The table lists the shear modulus, elastic constant C11 and elastic constant C13 of 11 crystals of space group P4mm, calculated with PBEsol in the unnamed code.

```json
[
  {"crystal": "Ca2In3As3", "shear modulus (GPa)": 21.16, "C11 (GPa)": 73, "C13 (GPa)": 25.38},
  {"crystal": "BaSnO2", "shear modulus (GPa)": 27.23, "C11 (GPa)": 104, "C13 (GPa)": 46.66},
  {"crystal": "Sr2Li2SeSF2", "shear modulus (GPa)": 32.53, "C11 (GPa)": 110, "C13 (GPa)": 34.30},
  {"crystal": "ZrTaNbRu3", "shear modulus (GPa)": 71.33, "C11 (GPa)": 363, "C13 (GPa)": 177.85},
  {"crystal": "ScTaMnCo", "shear modulus (GPa)": 76.21, "C11 (GPa)": 327, "C13 (GPa)": 94.73},
  {"crystal": "HfTaNbRu3", "shear modulus (GPa)": 80.07, "C11 (GPa)": 371, "C13 (GPa)": 201.98},
  {"crystal": "TiIrRuW", "shear modulus (GPa)": 81.23, "C11 (GPa)": 337, "C13 (GPa)": 221.89},
  {"crystal": "TiTaNbRu3", "shear modulus (GPa)": 92.33, "C11 (GPa)": 408, "C13 (GPa)": 187.67},
  {"crystal": "NbAlRhRu", "shear modulus (GPa)": 92.87, "C11 (GPa)": 336, "C13 (GPa)": 192.38},
  {"crystal": "TaAlRhRu", "shear modulus (GPa)": 95.14, "C11 (GPa)": 355, "C13 (GPa)": 198.38},
  {"crystal": "TiTaNb2N4", "shear modulus (GPa)": 144.88, "C11 (GPa)": 525, "C13 (GPa)": 185.62}
]
```

At 144.88 GPa, the shear modulus of TiTaNb2N4 is the highest in the set, and at 21.16 GPa, that of Ca2In3As3 is the lowest. Where the shear modulus is higher, the elastic constant C11 is usually higher too.

NbAlRhRu and ZrTaNbRu3 run against this tendency: NbAlRhRu has the higher shear modulus (92.87 GPa against 71.33 GPa), yet its elastic constant C11 is lower, 336 GPa against 363 GPa. In the series TiTaNbRu3 92.33 GPa, ZrTaNbRu3 71.33 GPa, HfTaNbRu3 80.07 GPa, one element moves down a group, but the shear modulus does not change in one direction. For the rest of the table the mean shear modulus is 62.07 GPa, compared with 106.15 GPa for the 3 crystals that contain titanium.